**Results for crystals of space group P31m: lattice parameter c and volume per atom**

The table below lists the lattice parameter c and volume per atom of 7 crystals of space group P31m. All values were calculated with r2SCAN+SOC in the unnamed code.

```
crystal      c (Å)  volume per atom (Å³)
B6SbP2N3    5.0280                  9.74
B6Sb2PN3    5.2055                 10.85
Zn6Te3SeS2  6.7365                 24.50
Zn6Te3Se2S  6.7873                 25.06
SiGe6Sn5    7.0010                 27.30
Cd6Te3SeS2  7.2474                 30.69
Hg6Te3SeS2  7.2834                 30.93
```

The two ends of the lattice parameter c column are Hg6Te3SeS2, whose value of 7.2834 Å is the largest, and B6SbP2N3, whose value of 5.0280 Å is the smallest. If the table is sorted by volume per atom, it is also sorted by lattice parameter c, with no crystal out of place. Among the crystals, 4 contain sulfur. Their mean lattice parameter c is 7.0137 Å, compared with 5.7448 Å for the remaining ones.